For 12 crystals of space group Pbam that contain indium I computed the maximum atomic spin moment and lattice parameter a with PBE in VASP, and the results are collected in the table below. Unlike the other columns, the mean atomic mass is simply worked out from the formula.

| crystal | max. spin moment of an atom (μB) | mean atomic mass (u) | a (Å) |
|---|---|---|---|
| Lu5In4Co2 | 0.0 | 132.0 | 7.813 |
| Lu5In4Ni2 | 0.0 | 132.0 | 7.837 |
| Lu5In4Fe2 | 1.6 | 131.4 | 7.748 |
| Lu5Cr2In4 | 3.1 | 130.7 | 8.010 |
| Hf3V2In4Ru2 | 0.0 | 118.1 | 7.484 |
| Lu5Cr2Al2In2 | 3.0 | 114.8 | 7.864 |
| La5In2Ni2Ag2 | 0.0 | 114.3 | 8.309 |
| La2Cr2In | 2.7 | 99.3 | 7.208 |
| Y5In4Co2 | 0.0 | 92.9 | 7.982 |
| Sc5In4Co2 | 0.0 | 72.9 | 7.572 |
| Sc5In4Ni2 | 0.0 | 72.9 | 7.586 |
| Sc5Cr2In4 | 2.9 | 71.6 | 7.758 |

La5In2Ni2Ag2 has the largest lattice parameter a in the table at 8.309 Å, while La2Cr2In has the smallest at 7.208 Å. Sorting by mean atomic mass tells little about the lattice parameter a here, as the two do not appear to be related.